Effective hole mass and band gap of crystals that contain germanium

The effective hole mass and band gap in this table were calculated for 16 crystals that contain germanium with r2SCAN. The calculations were run in the unnamed code.

| crystal | hole mass (mₑ) | band gap (eV) |
|---|---|---|
| Mg2GeO4 (P-3m1) | 8.62 | 4.30 |
| Al4Ga4SiGe3O20 (P1) | 2.70 | 4.02 |
| Ti3GeO8 (C2/m) | 1.96 | 1.86 |
| Hf2GeSnO8 (Immm) | 1.69 | 2.69 |
| Ti2GeSnO8 (Pmmm) | 1.65 | 1.89 |
| GeSn3O8 (C2/m) | 1.45 | 1.76 |
| GeSnO4 (Cmmm) | 1.37 | 1.83 |
| GeO2 (rutile) | 1.29 | 2.51 |
| ZrHf2GeO8 (R3m) | 1.10 | 2.81 |
| ZnGePbSe4 (I-4) | 0.93 | 0.84 |
| Ca3GeS (Pnma) | 0.86 | 0.93 |
| TiNiGe (half-Heusler) | 0.80 | 0.75 |
| KGeSb (P6_3mc) | 0.29 | 0.50 |
| Cu2GeTeS2 (Imm2) | 0.24 | 0.33 |
| Zn2GePbP4 (I-4) | 0.14 | 0.64 |
| Si2Ge3Sn (Cc) | 0.13 | 0.72 |

At 8.62 mₑ, the effective hole mass of Mg2GeO4 is the largest listed here. The smallest value, 0.13 mₑ, is that of Si2Ge3Sn. In general, the effective hole mass tends to be larger where the band gap is larger, though not in every case.

ZrHf2GeO8 goes against this trend. Its band gap is larger than that of Ti3GeO8, 2.81 eV against 1.86 eV. Yet its effective hole mass is smaller, 1.10 mₑ against 1.96 mₑ. The 9 crystals that contain oxygen have a mean effective hole mass of 2.43 mₑ, and the others one of 0.48 mₑ.